# Crystals that contain molybdenum: calculated volume per atom, product of resistivity and mean free path and longitudinal speed of sound

This table holds calculated values, not measured ones: the volume per atom, product of resistivity and mean free path and longitudinal speed of sound of 11 crystals that contain molybdenum, obtained with r2SCAN in the unnamed code.

```
crystal,structure,volume per atom (Å³),resistivity × mean free path (×10⁻¹⁶ Ω m²),longitudinal speed of sound (km/s)
WMoC,R3m,12.36,8.508,6.18
TaMo2,I4/mmm,16.32,9.300,5.67
TiVMoC2,R3m,11.12,13.939,8.17
Ta2Mo3,R-3m,16.48,9.791,5.42
TiMo3,P2/m,15.62,7.357,6.20
WMoC,I4_1md,12.30,11.926,6.56
MoSiAs,P4/nmm,15.37,12.703,6.36
NbMo3,Cmmm,16.16,7.819,6.31
RuWMo2,Heusler,15.27,5.005,5.71
WMo3,P2/m,15.71,6.846,6.11
ZrMoSi2,R-3m,17.37,15.715,6.11
```

Of all the crystals here, ZrMoSi2 has the largest volume per atom (17.37 Å³), while TiVMoC2 has the smallest (11.12 Å³). Crystals with a larger volume per atom mostly have a lower longitudinal speed of sound.

Compare NbMo3 with RuWMo2. Although NbMo3 has the larger volume per atom, 16.16 Å³ against 15.27 Å³, its longitudinal speed of sound of 6.31 km/s is higher than that of RuWMo2, 5.71 km/s. The 3 crystals that contain carbon have a mean volume per atom of 11.93 Å³, the others one of 16.04 Å³.